For 8 hydrogen interstitials, we calculated the maximum shift of a host atom and defect formation energy with MACE-MPA-0+D3(BJ), using MACE. The results are collected in the table below.

\begin{tabular}{lrrrr}
\hline
crystal & crystal structure & defect & max. shift of a host atom (Å) & defect formation energy (eV) \\
\hline
SiGeSn2O8 & Cmmm & H interstitial, cell of 25 atoms & 0.277 & 0.13 \\
Sb4Te5Se & Cm & H interstitial, cell of 31 atoms & 0.241 & 0.53 \\
CaF2 & I4/mmm & H interstitial, +1.5\% biaxial strain in the (001) plane, cell of 25 atoms & 0.067 & 2.16 \\
HfSe2 & CdI2 type & H interstitial, +0.8\% biaxial strain in the (0001) plane, cell of 28 atoms & 0.144 & 0.57 \\
BiSbTe2Se & R3m & H interstitial, cell of 31 atoms & 0.259 & 0.76 \\
WMoSe4 & P-6m2 & H interstitial, cell of 25 atoms & 0.130 & 0.55 \\
Al5GaN6 & Cm & H interstitial, cell of 37 atoms & 0.169 & 1.57 \\
Al3BN4 & P-42m & H interstitial, +2.4\% biaxial strain in the (001) plane, cell of 33 atoms & 0.529 & 0.21 \\
\hline
\end{tabular}

A larger maximum shift of a host atom is mostly accompanied by a lower defect formation energy in this set, though not in every case. The H interstitial in BiSbTe2Se runs against this trend. Its maximum shift of a host atom is larger than that of the H interstitial in WMoSe4 (0.259 Å against 0.130 Å), yet its defect formation energy is higher (0.76 eV against 0.55 eV). Of all entries, the H interstitial in Al3BN4 shows the largest maximum shift of a host atom and the H interstitial in CaF2 the smallest, at 0.529 Å and 0.067 Å respectively. The defects are neutral, and their energies are given for atoms exchanged with the pure elements.